**Computed values of volume per atom, elastic constant C33, maximum zone-centre phonon frequency without LO shift and transverse speed of sound: crystals of space group R-3m**

For each of 11 crystals of space group R-3m, the table gives volume per atom, elastic constant C33, maximum zone-centre phonon frequency without LO shift and transverse speed of sound. The values come from calculations with PET-MAD-S 1.6, carried out in UPET.

```
crystal	volume per atom (Å³)	C33 (GPa)	max. phonon at Γ, no LO shift (cm⁻¹)	transverse speed of sound (km/s)
Ra2SrP2O8	15.2	124.2	1019.3	1.93
Si3Pb3N8	11.7	409.2	787.5	3.71
RuMoN2	9.8	359.7	731.1	3.27
Sr2NF	19.1	107.4	428.0	3.02
ZrTaSi2	17.9	177.6	375.3	2.69
Mg3ZnSe4	20.1	130.3	335.9	2.81
Zr3PtS8	22.9	78.9	335.8	2.37
BaSrF4	18.0	111.0	305.4	2.58
SnPb6S7	26.5	78.0	242.7	1.97
W2Mo5	15.9	332.0	202.3	2.82
Lu2Y	29.9	71.8	108.7	1.41
```

The highest transverse speed of sound in the table belongs to Si3Pb3N8 (3.71 km/s), the lowest transverse speed of sound to Lu2Y (1.41 km/s). The table shows a tendency for the elastic constant C33 to be higher in crystals whose transverse speed of sound is higher. An exception is Sr2NF: its transverse speed of sound is higher than that of ZrTaSi2 (3.02 km/s against 2.69 km/s), but its elastic constant C33 is lower (107.4 GPa against 177.6 GPa). For Mg3ZnSe4 and W2Mo5, the transverse speed of sound is 2.81 km/s and 2.82 km/s respectively, nearly the same, whereas the elastic constant C33 is 130.3 GPa and 332.0 GPa.